Calculation record: estimated Vickers hardness and band gap of crystals that contain aluminium

The following table holds the estimated Vickers hardness and band gap of 12 crystals that contain aluminium. The values come from calculations in VASP 6.6.1 with PBE.

| crystal | structure | estimated Vickers hardness (GPa) | band gap (eV) |
|---|---|---|---|
| AlGa4P5 | I-4m2 | 7.6 | 1.61 |
| AlGa2P3 | I-4m2 | 7.5 | 1.68 |
| Al2BAs3 | P3m1 | 7.1 | 0.31 |
| Al4As3P | R3m | 6.3 | 1.43 |
| Al5As4P | Imm2 | 6.2 | 1.45 |
| AlGaInAsP2 | Pmm2 | 5.9 | 1.05 |
| AlGa3SbAs2P | Cm | 5.8 | 0.24 |
| Al2Ga2SbAs2P | P2 | 5.8 | 0.41 |
| Al2Ga2SbAs2P | Cm | 5.7 | 0.16 |
| Al3InSbAsP2 | Pmm2 | 5.4 | 0.74 |
| Al3InSbAs2P | Pmm2 | 5.2 | 0.81 |
| Al2GaSbAs2 | P3m1 | 5.1 | 0.00 |

Ordering the crystals by estimated Vickers hardness shows that the band gap is generally larger where the estimated Vickers hardness is higher. Compared with Al3InSbAs2P, AlGa3SbAs2P has a higher estimated Vickers hardness (5.8 GPa against 5.2 GPa) but a band gap that is smaller (0.24 eV against 0.81 eV). This pair runs against the tendency. A further exception concerns Al2BAs3 and AlGaInAsP2: Al2BAs3 has the higher estimated Vickers hardness (7.1 GPa against 5.9 GPa), yet its band gap is smaller (0.31 eV against 1.05 eV). The estimated Vickers hardness ranges from 5.1 GPa for Al2GaSbAs2 to 7.6 GPa for AlGa4P5. Splitting the table gives 6 crystals that contain antimony, with a mean estimated Vickers hardness of 5.5 GPa. The other crystals average 6.8 GPa.